Calculated work function and density of states near the Fermi level for films that contain tin

Listed here are 11 films that contain tin together with their work function and density of states near the Fermi level. The values were computed with PBEsol in VASP.

| crystal | crystal structure | film | work function (eV) | DOS within 0.2 eV of the Fermi level (states/eV per atom) |
|---|---|---|---|---|
| PtSn(11-20) | NiAs type | 4.1 Å | 4.697 | 0.543 |
| Cu2AgAuSn2(100) | I4mm | 8.2 Å | 4.440 | 0.371 |
| AuSn4(001) | Ccce | 9.8 Å | 4.380 | 0.463 |
| Ti3Mn3Rh3Ge2Sn(110) | – | 13 Å, Sn at the surface | 4.351 | 0.560 |
| Ge3Sn3H2(10-10) | – | 11 Å, H-capped, H at the surface | 4.321 | 0.049 |
| Li2CdGe2Sn(11-20) | R3m | 6.7 Å | 4.221 | 0.411 |
| Ti2Ge2SnSb(100) | – | 7 Å, Sn at the surface | 4.200 | 0.890 |
| Al2Sn(100) | – | 9 Å, Al at the surface | 4.147 | 0.509 |
| SnPb(11-20) | R-3m | 6.8 Å | 3.889 | 0.417 |
| BaZn2Sn2(100) | P4/nmm | 9.5 Å | 3.605 | 0.353 |
| Na3Sn(100) | I4/mmm | 9.6 Å | 2.964 | 0.592 |

The largest work function in the table is that of PtSn(11-20), at 4.697 eV, and the smallest is that of Na3Sn(100), at 2.964 eV. In this table the work function and the density of states near the Fermi level show no clear relation. Although Li2CdGe2Sn(11-20) and Ti2Ge2SnSb(100) are close in work function, at 4.221 eV and 4.200 eV, their density of states near the Fermi level is 0.411 states/eV per atom and 0.890 states/eV per atom respectively.